# Computed Young's modulus and minimum optical phonon frequency across crystals of space group P3m1 that contain sulfur

The table below lists the Young's modulus and minimum optical phonon frequency of 8 crystals of space group P3m1 that contain sulfur, calculated with optB88-vdW in CP2K.

| crystal | Young's modulus (GPa) | min. optical phonon at Γ (cm⁻¹) |
|---|---|---|
| BaTiS3 | 31 | 85 |
| Sn3Se5S | 45 | 21 |
| BaZrS3 | 48 | 83 |
| Ti3Se5S | 58 | 20 |
| WSnSe2S2 | 59 | 22 |
| Zn3HgSeS3 | 61 | 28 |
| Pt4Se5S3 | 75 | 24 |
| NbWSe2S2 | 75 | 22 |

Across these crystals, Young's modulus shows no clear dependence on minimum optical phonon frequency.